Table lists 9 crystals of space group P6/mmm that contain nitrogen with density, lattice parameter a, formation energy and band gap, calculated with LDA in VASP. LDA usually gives volumes slightly smaller than measured, and so densities slightly too high.

```
crystal     density (g/cm³)   a (Å)  formation energy (eV/atom)  band gap (eV)
Cs2Co3SN2              4.31  5.8950                      0.3332           0.00
Zn3Tl2TeN2             6.58  6.1327                      0.0898           0.00
Cs2Zn3N2O              3.90  6.0962                     -0.1042           0.00
Cs2Zn3SN2              3.99  6.1484                     -0.2425           0.58
Cs2Zn3TeN2             4.62  6.2496                     -0.2547           0.67
Cs2Zn3SeN2             4.32  6.1799                     -0.2603           0.60
Rb2Zn3TeN2             4.23  6.1991                     -0.2633           0.76
K2Zn3TeN2              3.71  6.1733                     -0.2792           0.78
Cs2Mg3SN2              2.74  6.4929                     -0.4170           0.28
```

- In most rows a higher formation energy goes with a smaller lattice parameter a.
- Counterexample: formation energy of Cs2Zn3TeN2 is higher than that of K2Zn3TeN2 (-0.2547 eV/atom, -0.2792 eV/atom), yet the lattice parameter a of Cs2Zn3TeN2 is larger (6.2496 Å, 6.1733 Å).
- Lattice parameter a along the group: K2Zn3TeN2 6.1733 Å, Rb2Zn3TeN2 6.1991 Å, Cs2Zn3TeN2 6.2496 Å. Rising at every step.
- The largest lattice parameter a belongs to Cs2Mg3SN2 (6.4929 Å) and the smallest to Cs2Co3SN2 (5.8950 Å).